## Band gaps of crystals of space group Cm

The table below lists the band gaps of 14 crystals of space group Cm, calculated with WC in PySCF 2.15.1. The crystal structures used here had been relaxed beforehand with PBEsol. Keep in mind that the mean atomic mass is taken from the formula and is not an output of the calculations. As is usual for WC, the calculated band gaps tend to be smaller than measured ones. Calculations of this kind do not show whether all of these crystals can be made, and some of them exist only on paper.

| crystal | band gap (eV) | mean atomic mass (u) |
|---|---|---|
| SnPbTeS | 0.000 | 121.39 |
| PtTeS | 0.000 | 118.25 |
| Ba4CdSnAs4 | 0.000 | 108.01 |
| Ge2Bi2Se5 | 0.263 | 106.45 |
| GeSn3Te2Se2 | 0.000 | 105.24 |
| GeSn3TeSe3 | 0.000 | 99.16 |
| Ge2Sb2Se5 | 0.000 | 87.07 |
| Ge3TeSeS | 0.309 | 76.09 |
| Al2In3As3P2 | 0.415 | 68.51 |
| Ga3As2P | 0.728 | 65.00 |
| Al5InAs6 | 1.417 | 58.27 |
| Al2Ga3As3P2 | 0.862 | 54.98 |
| InB5As6 | 0.567 | 51.53 |
| B2AsN | 1.865 | 27.64 |

For the other crystals the mean band gap is 0.082 eV, whereas the 7 crystals that contain arsenic average 0.836 eV. Sorting the table by mean atomic mass shows the band gap mostly decreasing as the mean atomic mass increases. Ge2Bi2Se5 goes against the trend when set beside Ge2Sb2Se5. Its mean atomic mass is higher, 106.45 u against 87.07 u, while its band gap is larger, 0.263 eV against 0.000 eV. The tendency fails for Al5InAs6 and InB5As6 as well. Although Al5InAs6 is the one with the higher mean atomic mass, at 58.27 u versus 51.53 u, its band gap of 1.417 eV is larger than the 0.567 eV of InB5As6.